### Minimum direct gaps of crystals that contain chlorine

14 crystals that contain chlorine with their minimum direct gaps, calculated with LDA in VASP. Crystal structures relaxed with r2SCAN+D3(BJ) before these calculations. Unlike the other columns, mean atomic mass follows directly from the formula.

| crystal | structure | minimum direct gap (eV) | mean atomic mass (u) |
|---|---|---|---|
| AlCl3 | C2/m | 5.064 | 33 |
| HgCl2 | Cmc2_1 | 2.688 | 90 |
| SnH20Se2C8Cl4 | P2_1/c | 2.560 | 15 |
| C5Cl4 | P2_1/c | 2.091 | 22 |
| ZnH10C10N2Cl4 | P2_1/c | 2.067 | 14 |
| BiSCl | Pnma | 1.803 | 92 |
| H2C9S2N2Cl2 | P-1 | 1.244 | 16 |
| H5C9SClO | P-1 | 1.240 | 12 |
| H5SeC9ClO | P-1 | 1.097 | 14 |
| PCl5 | P4/nmm | 1.027 | 35 |
| TeH5C9ClO | P-1 | 0.886 | 17 |
| As2H2C9S2Cl2 | P-1 | 0.861 | 23 |
| TeCl | C2/m | 0.801 | 82 |
| Ti4BrN4Cl3 | Fmm2 | 0.489 | 36 |

Minimum direct gap and mean atomic mass show no clear relation in this table. AlCl3 has the largest minimum direct gap (5.064 eV), and Ti4BrN4Cl3 has the smallest minimum direct gap (0.489 eV).